Crystals that contain sodium: computed density of states near the Fermi level and formation energy

The table below lists density of states near the Fermi level and formation energy for 9 crystals that contain sodium, all calculated with PBE+D3(BJ) in CP2K.

```
crystal             DOS within 0.2 eV of the Fermi level (states/eV per atom)  formation energy (eV/atom)
NaSb (P6_3/mmc)                                                           0.7                       0.385
NaPbAs (P4/nmm)                                                           0.3                      −0.105
NaSb (zinc blende)                                                        1.8                       0.696
NaSb (rock salt)                                                          1.0                       0.221
Na2InSn (P6_3/mmc)                                                        0.5                      −0.136
NaGaS2 (P-6m2)                                                            0.6                      −0.281
NaHgAs (P4/nmm)                                                           0.1                      −0.210
NaIn (R-3m)                                                               0.4                      −0.073
NaIn (Fd-3m)                                                              0.2                      −0.189
```

For formation energy, the range runs from −0.281 eV/atom for NaGaS2 up to 0.696 eV/atom for NaSb (zinc blende). In most cases a higher formation energy goes along with a higher density of states near the Fermi level. Compare NaPbAs with NaGaS2: NaPbAs has the higher formation energy, −0.105 eV/atom against −0.281 eV/atom, and still its density of states near the Fermi level is lower, 0.3 states/eV per atom against 0.6 states/eV per atom. Averaged over the 3 crystals that contain antimony, the formation energy is 0.434 eV/atom. The others average −0.166 eV/atom.